## Crystals of four elements, calculated effective hole mass and band gap

For 6 crystals of four elements we have calculated the effective hole mass and band gap with rSCAN, and the runs were done in Quantum ESPRESSO. The results are tabulated below. Before these calculations, all structures were relaxed with r2SCAN.

| crystal | hole mass (mₑ) | band gap (eV) |
|---|---|---|
| KNaTa2O6 (R3) | 4.1 | 4.628 |
| Ba3SrTa2O9 (P6_3/mmc) | 2.6 | 4.168 |
| MgTi2ZnO6 (C2/c) | 3.5 | 4.085 |
| La2ScAlO6 (I4/m) | 1.0 | 3.920 |
| Ba3CaTa2O9 (P6_3/mmc) | 2.8 | 3.914 |
| YScAl2N4 (Cm) | 0.5 | 1.449 |

The band gap is largest for KNaTa2O6 (4.628 eV) and smallest for YScAl2N4 (1.449 eV). There is a general tendency in the table for a larger band gap to go with a larger effective hole mass, although it does not hold for every pair. It does not hold for Ba3SrTa2O9 against MgTi2ZnO6: band gap 4.168 eV against 4.085 eV, but effective hole mass 2.6 mₑ against 3.5 mₑ, so the effective hole mass of Ba3SrTa2O9 is smaller. Band gap hardly separates La2ScAlO6 from Ba3CaTa2O9 (3.920 eV and 3.914 eV), whereas effective hole mass does so clearly (1.0 mₑ and 2.8 mₑ). Of the crystals listed, 3 contain tantalum. Their mean band gap is 4.237 eV, whilst the others come to 3.151 eV.